Computed band gaps: crystals of space group Cm

Using the unnamed code with HSEsol, we computed band gaps for 7 crystals of space group Cm. The values follow. These calculations use structures relaxed with PBE. The mean atomic mass is taken from the formula rather than computed.

```
crystal	mean atomic mass (u)	band gap (eV)
Y2TaNO8	41.73	0.756
Ga2AsP	61.34	1.622
YAlGa2N4	38.92	2.551
Y2TaAsO8	46.81	4.168
Y2TaPO8	43.14	4.248
ScGaO3	32.54	4.434
Y2TaSbO8	50.71	4.823
```

Here the band gap and the mean atomic mass are not clearly related. Y2TaSbO8 shows the largest band gap here (4.823 eV), while Y2TaNO8 shows the smallest (0.756 eV).